Using SevenNet 0.13.0, the volume per atom and Debye temperature of 7 crystals that contain bismuth were calculated with SevenNet-0. The results are tabulated below.

| crystal | structure | volume per atom (Å³) | elastic Debye temperature (K) |
|---|---|---|---|
| ZnSnBi2O6 | R3 | 14.0 | 250.99 |
| NbSi2BiO8 | I-4m2 | 12.0 | 453.39 |
| Th2BiPTe2 | P-4m2 | 28.8 | 166.72 |
| NaBi2 | cubic Laves | 34.6 | 82.63 |
| GaBiO4 | P3_121 | 16.1 | 127.86 |
| AlInBiSb | R3m | 35.2 | 147.20 |
| LiBiO3 | R-3c | 12.7 | 387.79 |

The Debye temperature is highest for NbSi2BiO8 and lowest for NaBi2, with values of 453.39 K and 82.63 K respectively. Crystals with a higher Debye temperature mostly have a smaller volume per atom. An exception is seen for Th2BiPTe2 and GaBiO4: Th2BiPTe2 has the higher Debye temperature of the two (166.72 K against 127.86 K), yet its volume per atom is larger (28.8 Å³ against 16.1 Å³). Among the listed crystals, 4 contain oxygen. Their mean Debye temperature is 305.01 K, compared with 132.18 K for the rest.